Density, formation energy, effective electron mass and effective hole mass of crystals that contain selenium

This page collects calculated density, formation energy, effective electron mass and effective hole mass for 9 crystals that contain selenium. The calculations were carried out in CP2K at the rev-vdW-DF2 level.

| crystal | structure | density (g/cm³) | formation energy (eV/atom) | electron mass (mₑ) | hole mass (mₑ) |
|---|---|---|---|---|---|
| WMoSe4 | P-6m2 | 7.9 | -0.585 | 0.6 | 0.9 |
| Pb2SeS | Amm2 | 7.6 | -0.604 | 0.2 | 0.2 |
| Hf2Se3S | P3m1 | 7.2 | -1.515 | 0.5 | 0.3 |
| Cs2PdPt2Se4 | Fmmm | 6.8 | -0.682 | 0.8 | 0.8 |
| Bi2Se2IBr | Pmn2_1 | 6.7 | -0.614 | 0.3 | 0.9 |
| Hf3SeS5 | P31m | 6.5 | -1.744 | 0.5 | 0.6 |
| ZrPtSe2S2 | P2/m | 6.3 | -0.954 | 0.4 | 0.5 |
| Ca3Te2Se | P-6m2 | 4.1 | -1.772 | 0.5 | 0.4 |
| Mg3CdSe4 | P-43m | 3.7 | -1.045 | 0.1 | 0.4 |

When the crystals are compared by density, those with the higher values are mostly found to have a higher formation energy too. Hf2Se3S and Bi2Se2IBr go against this. Although the density of Hf2Se3S (7.2 g/cm³) is higher than that of Bi2Se2IBr (6.7 g/cm³), a lower formation energy is obtained for Hf2Se3S: -1.515 eV/atom against -0.614 eV/atom. For Hf3SeS5 and Mg3CdSe4, too, the tendency does not hold. The density of Hf3SeS5 is higher (6.5 g/cm³ against 3.7 g/cm³), but a formation energy of -1.744 eV/atom is calculated for Hf3SeS5, which is lower than the -1.045 eV/atom obtained for Mg3CdSe4. The formation energy of WMoSe4, -0.585 eV/atom, is the highest value in the table. At the other end, -1.772 eV/atom is obtained for Ca3Te2Se.